Calculated distance to the site's neighbours, change in volume per atom, substitution energy and density of states near the Fermi level of yttrium-doped crystals

This table covers 12 yttrium-doped crystals. For each, it gives the distance to the site's neighbours, change in volume per atom, substitution energy and density of states near the Fermi level. We calculated them with PBEsol in the unnamed code.

```
crystal      crystal structure                     defect  mean distance to neighbours (Å)  change in volume (%)  substitution energy (eV)  DOS within 0.4 eV of the Fermi level (states/eV per atom)
La                         fcc  Y-doped, cell of 36 atoms                             3.63                -0.225                      0.05                                                        1.6
W                          bcc  Y-doped, cell of 32 atoms                             2.81                 1.318                      1.96                                                        0.4
Ba5Ga5Sn                 P-6m2  Y-doped, cell of 33 atoms                             3.41                -2.323                      0.20                                                        0.4
Hf2Ti5NbSi8               Pmm2  Y-doped, cell of 32 atoms                             2.98                 1.736                      0.13                                                        0.6
Ru                         hcp  Y-doped, cell of 36 atoms                             2.76                 1.964                      1.57                                                        0.8
PaN                  rock salt  Y-doped, cell of 54 atoms                             2.44                -0.207                     -0.22                                                        0.7
Hf2AgSb3                 P-4m2  Y-doped, cell of 24 atoms                             3.09                 1.820                     -0.79                                                        0.5
La3Ag4Sn4                 Immm  Y-doped, cell of 33 atoms                             3.22                -0.847                      0.27                                                        0.3
LuH2                  fluorite  Y-doped, cell of 24 atoms                             2.20                 1.516                     -0.08                                                        0.2
Zr2Hf3Sn                  Pmm2  Y-doped, cell of 24 atoms                             3.16                 1.032                      0.52                                                        1.0
CaRuO3                  P6_322  Y-doped, cell of 30 atoms                             2.28                -0.787                     -1.69                                                        0.6
IrO2                  P4_2/mnm  Y-doped, cell of 24 atoms                             2.14                 4.450                     -5.44                                                        0.5
```

There is no clear trend between the distance to the site's neighbours and the density of states near the Fermi level among these crystals. The density of states near the Fermi level ranges from 0.2 states/eV per atom for Y-doped LuH2 to 1.6 states/eV per atom for Y-doped La. The defect energies assume neutral defects. Atoms are exchanged with the pure elements.